### A table of lattice parameter a and density for crystals with the rock-salt structure

What follows is a table of 9 crystals with the rock-salt structure together with their lattice parameter a and density. The values are not measured but calculated, using PBEsol+D4 as implemented in the unnamed code. The mean atomic mass is listed alongside the calculated values, although it follows simply from the composition given by the formula.

| crystal | a (Å) | density (g/cm³) | mean atomic mass (u) |
|---|---|---|---|
| CoO | 4.16 | 6.94 | 37 |
| SnSb | 6.04 | 7.26 | 120 |
| SnSe | 5.90 | 6.40 | 99 |
| NbC | 4.44 | 7.98 | 52 |
| LiCl | 5.03 | 2.21 | 21 |
| LaBi | 6.52 | 8.35 | 174 |
| LaTe | 6.35 | 6.91 | 133 |
| PbS | 5.86 | 7.90 | 120 |
| NiO | 4.10 | 7.18 | 37 |

Comparing the mean atomic mass with the lattice parameter a, one finds that the two mostly rise together, a higher mean atomic mass going with a larger lattice parameter a in most of the table. A departure from this tendency is seen for CoO and LiCl. Of the two, CoO has the higher mean atomic mass, 37 u compared with 21 u, whereas its lattice parameter a, 4.16 Å, is smaller than the 5.03 Å of LiCl.